Worked example with crystals that contain strontium: refractive index and maximum zone-centre phonon frequency without LO shift

In this example, VASP and LDA were used to calculate the refractive index and maximum zone-centre phonon frequency without LO shift for 13 crystals that contain strontium, and the results are collected in the table below.

| crystal | structure | long-wavelength refractive index | max. phonon at Γ, no LO shift (cm⁻¹) |
|---|---|---|---|
| Sr2IBr3 | P-6m2 | 1.690 | 189.27 |
| SrO | rock salt | 1.974 | 219.54 |
| SrCaO2 | R-3m | 1.979 | 461.88 |
| SrCaSn2O6 | Imm2 | 2.068 | 748.39 |
| SrCdO2 | R-3m | 2.200 | 442.85 |
| Sr2TiSnO6 | I4/m | 2.223 | 808.30 |
| Sr2HfTiO6 | P4mm | 2.239 | 850.51 |
| Sr2ZrTiO6 | Fm-3m | 2.311 | 869.19 |
| SrHf2PbO6 | Fm-3m | 2.361 | 890.58 |
| SrZr2PbO6 | Fm-3m | 2.405 | 867.14 |
| SrCaTi2O6 | I-42m | 2.525 | 837.66 |
| SrTiO3 | P4mm | 2.527 | 560.38 |
| SrTi2PbO6 | Fm-3m | 2.738 | 838.87 |

Looking down the column, SrHf2PbO6 has the highest maximum zone-centre phonon frequency without LO shift in the table (890.58 cm⁻¹), while Sr2IBr3 has the lowest (189.27 cm⁻¹). Next, compare maximum zone-centre phonon frequency without LO shift and refractive index. In this table, a higher maximum zone-centre phonon frequency without LO shift usually goes along with a higher refractive index. Not every pair follows it. Compare Sr2HfTiO6 and SrTiO3: the maximum zone-centre phonon frequency without LO shift of Sr2HfTiO6 is 850.51 cm⁻¹, that of SrTiO3 is 560.38 cm⁻¹, but for the refractive index we find 2.239 for Sr2HfTiO6 and 2.527 for SrTiO3, so the refractive index of Sr2HfTiO6 is lower. Two crystals, Sr2HfTiO6 and SrTi2PbO6, have nearly equal maximum zone-centre phonon frequency without LO shift (850.51 cm⁻¹, 838.87 cm⁻¹). Their refractive index, on the other hand, is clearly different: 2.239 compared with 2.738.